**Calculated values of band gaps across crystals that contain oxygen**

For 13 crystals that contain oxygen, the band gaps were calculated with r2SCAN using VASP, and the results are collected in the table below. Structural relaxation was carried out separately, using PBE, before the properties were calculated. Note on the mean atomic mass: it follows from the composition and is not an output of the calculations.

```json
[
  {"crystal": "TaV4FeO12 (Cmmm)", "band gap (eV)": 0.00, "mean atomic mass (u)": 35.14},
  {"crystal": "Mn6Cu2CO (P4/mmm)", "band gap (eV)": 0.00, "mean atomic mass (u)": 48.47},
  {"crystal": "BaSrCa2Nb4O12 (I4mm)", "band gap (eV)": 0.00, "mean atomic mass (u)": 43.44},
  {"crystal": "Ag6AsNO8 (P23)", "band gap (eV)": 0.00, "mean atomic mass (u)": 54.01},
  {"crystal": "VMnO4 (Pmn2_1)", "band gap (eV)": 0.00, "mean atomic mass (u)": 28.31},
  {"crystal": "YCd4SbO4 (P4/mmm)", "band gap (eV)": 0.18, "mean atomic mass (u)": 72.43},
  {"crystal": "GeSn3O8 (Cm)", "band gap (eV)": 1.09, "mean atomic mass (u)": 46.40},
  {"crystal": "BaMn2PbO6 (P-6m2)", "band gap (eV)": 1.26, "mean atomic mass (u)": 55.04},
  {"crystal": "BaSn2PbO6 (Pmm2)", "band gap (eV)": 1.39, "mean atomic mass (u)": 67.79},
  {"crystal": "YTaPb2O6 (P4/mmm)", "band gap (eV)": 2.10, "mean atomic mass (u)": 78.03},
  {"crystal": "Ba2SeO (P3m1)", "band gap (eV)": 2.25, "mean atomic mass (u)": 92.41},
  {"crystal": "LuTa2AlO8 (P2)", "band gap (eV)": 4.10, "mean atomic mass (u)": 57.65},
  {"crystal": "LuGaO3 (R-3)", "band gap (eV)": 4.36, "mean atomic mass (u)": 58.54}
]
```

On the whole, the mean atomic mass tends to rise with the band gap. LuTa2AlO8 and YCd4SbO4 go against this tendency. LuTa2AlO8 has the larger band gap (4.10 eV against 0.18 eV), yet its mean atomic mass is lower (57.65 u against 72.43 u).